Comparing Fermi velocity and density of states near the Fermi level across crystals of the NiAs type

We calculated Fermi velocity and density of states near the Fermi level for 9 crystals of the NiAs type. The method was PBE and the program was CP2K. The results are collected in the table below. Before these calculations, each structure had been relaxed with LDA. Keep in mind that the mean atomic mass is fixed by the formula. It is not an outcome of the calculations.

| crystal | mean atomic mass (u) | mean Fermi velocity (×10⁵ m/s) | DOS within 0.2 eV of the Fermi level (states/eV per atom) |
|---|---|---|---|
| TiP | 39.42 | 3.454 | 0.718 |
| TiS | 39.96 | 2.823 | 0.567 |
| VP | 40.96 | 2.631 | 0.601 |
| CrP | 41.48 | 3.630 | 0.594 |
| NbN | 53.46 | 5.014 | 0.191 |
| NbP | 61.94 | 3.620 | 0.416 |
| GeSn | 95.67 | 11.156 | 0.501 |
| HfP | 104.73 | 5.219 | 0.473 |
| AuSn | 157.84 | 11.321 | 0.315 |

For the Fermi velocity, the two ends of the range are AuSn and VP. AuSn sits at the top with 11.321 ×10⁵ m/s, and VP sits at the bottom with 2.631 ×10⁵ m/s. On the whole, a higher Fermi velocity goes with a higher mean atomic mass in this table. A few crystals may not follow this. Not every pair fits. Compare TiP (Fermi velocity 3.454 ×10⁵ m/s, mean atomic mass 39.42 u) with VP (Fermi velocity 2.631 ×10⁵ m/s, mean atomic mass 40.96 u). The Fermi velocity is higher for TiP, and yet the mean atomic mass is lower. For the Fermi velocity, a mean of 3.711 ×10⁵ m/s holds for the 5 crystals that contain phosphorus, and a mean of 7.579 ×10⁵ m/s for the others.